Calculated maximum zone-centre phonon frequency without LO shift, minimum optical phonon frequency and Young's modulus of crystals of space group Cm

The table below lists the calculated maximum zone-centre phonon frequency without LO shift, minimum optical phonon frequency and Young's modulus of 6 crystals of space group Cm. All values were obtained with SevenNet-0 in SevenNet.

```
crystal,"max. phonon at Γ, no LO shift (cm⁻¹)",min. optical phonon at Γ (cm⁻¹),Young's modulus (GPa)
LaScTa2O8,879.9,63.8,122.20
ZnIn4SiN6,727.1,92.8,146.82
Hf2Ti3MoN6,577.8,80.7,233.62
MnFe2CoB2,571.9,130.9,234.95
MgZn5O6,549.2,80.1,110.29
AlGa2InSb4,285.3,41.9,38.52
```

The Young's modulus and the minimum optical phonon frequency largely move together, so a higher Young's modulus mostly comes with a higher minimum optical phonon frequency. An exception is LaScTa2O8: its Young's modulus is higher than that of MgZn5O6 (122.20 GPa against 110.29 GPa), yet its minimum optical phonon frequency is lower (63.8 cm⁻¹ against 80.1 cm⁻¹).